This table covers 15 films that contain titanium. For each crystal it gives the ionisation energy, electron affinity and surface energy. The values come from calculations with PBE in GPAW 26.7.0.

| crystal | crystal structure | film | ionisation energy (eV) | electron affinity (eV) | surface energy (J/m²) |
|---|---|---|---|---|---|
| TiC(110) | zinc blende | 10.0 Å | 3.6 | 3.344 | 1.9 |
| TiS(11-20) | WC type | 6.5 Å | 3.8 | 3.793 | 1.6 |
| TiPtSiGe(100) | Pmn2_1 | 3.6 Å | 4.1 | 4.037 | 1.3 |
| Ti2NCl(11-20) | P-6m2 | 4.5 Å | 4.1 | 4.103 | 0.9 |
| TiSiC2(11-20) | P3m1 | 4.9 Å | 4.2 | 3.803 | 2.0 |
| Ti2N2O(010) | Cmc2_1 | 9.1 Å | 4.7 | 2.749 | 1.3 |
| TiCu4S4(001) | I-42m | 5.3 Å | 5.0 | 4.291 | 0.3 |
| TiS2(110) | Pca2_1 | 12.7 Å | 5.6 | 4.986 | 0.3 |
| La2MgTiO6(010) | P2_1/c | 8.5 Å | 5.7 | 2.693 | 1.0 |
| ZrTiS4(010) | P2_1/m | 7.5 Å | 6.5 | 5.379 | 0.4 |
| HfTiO4(100) | Pmma | 5.9 Å | 6.5 | 4.199 | 0.8 |
| ZrTiO4(010) | P2_12_12 | 12.8 Å | 6.6 | 3.899 | 1.0 |
| K2TiF6(10-10) | P-3m1 | 5.0 Å | 7.2 | 2.407 | 0.2 |
| TiGeO4(010) | Cmmm | 13.0 Å | 7.7 | 6.371 | 0.8 |
| TiO2(100) | C2/m | 5.9 Å | 7.9 | 4.548 | 0.4 |

The surface energy ranges from 0.2 J/m² for K2TiF6(10-10) to 2.0 J/m² for TiSiC2(11-20). As a rule, a higher ionisation energy goes with a lower surface energy in this table. The tendency does not hold for ZrTiO4(010) and TiCu4S4(001). The ionisation energy of ZrTiO4(010) is 6.6 eV, that of TiCu4S4(001) is 5.0 eV. The surface energy of ZrTiO4(010) is 1.0 J/m², that of TiCu4S4(001) is 0.3 J/m², so it is higher for ZrTiO4(010).